### Calculated volume per atom, density and formation energy for crystals that contain nitrogen

None of the values in this table are measured. The volume per atom, density and formation energy of these 12 crystals that contain nitrogen come from r2SCAN calculations carried out in VASP 6.6.1. Do not confuse the mean atomic mass with the calculated values. It is taken from the formula.

```
crystal     structure  volume per atom (Å³)  density (g/cm³)  formation energy (eV/atom)  mean atomic mass (u)
Y3Sc2Ga3N8         Cm                12.766             5.51                     -1.3475                    42
ZrTa2N3        I4/mmm                11.137            12.30                     -1.3050                    83
AlIn2PN2           Cm                16.869             5.18                     -0.3982                    53
Al3As2N         I-4m2                17.714             3.82                     -0.6495                    41
TiPN3            Amm2                12.720             3.16                     -1.0352                    24
Hf2TeN2         P-3m1                16.240            10.48                     -1.7041                   103
Zr3Ge3N8          P-6                14.832             4.83                     -0.8412                    43
Ta3Nb5N8        P-6m2                10.847            10.71                     -1.3720                    70
ZrTiMoN3           Pm                10.649             7.20                     -1.4263                    46
Ta5NbN6            Cm                11.428            13.10                     -1.3748                    90
ZnMoN2          P-6m2                10.042             7.83                     -0.1067                    47
Sr6BiPN2        Fm-3m                27.285             4.83                     -1.0261                    79
```

The highest density in the table belongs to Ta5NbN6, at 13.10 g/cm³, and the lowest to TiPN3, at 3.16 g/cm³. A higher mean atomic mass usually goes with a higher density in this table. This is a tendency, and it has exceptions.

A counterexample is Sr6BiPN2, which has a higher mean atomic mass than ZrTiMoN3 (79 u against 46 u) and still a density that is lower (4.83 g/cm³ against 7.20 g/cm³). The comparison of Sr6BiPN2 and ZrTiMoN3 shows that mass alone does not set the density. Sr6BiPN2 has the heavier atoms, yet its volume per atom of 27.285 Å³ exceeds the 10.649 Å³ of ZrTiMoN3 by enough to make Sr6BiPN2 the less dense crystal. Hf2TeN2 and ZrTa2N3 likewise do not follow the tendency. With 103 u, Hf2TeN2 has the higher mean atomic mass (compared with 83 u for ZrTa2N3), but the density of Hf2TeN2 is lower, 10.48 g/cm³ as opposed to 12.30 g/cm³. For Hf2TeN2 the atoms are heavier than for ZrTa2N3, but they also take up more room, 16.240 Å³ per atom against 11.137 Å³. Because density is mean atomic mass over volume per atom, the larger volume explains why Hf2TeN2 is the less dense of the two. Averaged over the 3 crystals that contain tantalum, the density is 12.04 g/cm³, compared with 5.87 g/cm³ for the remaining ones.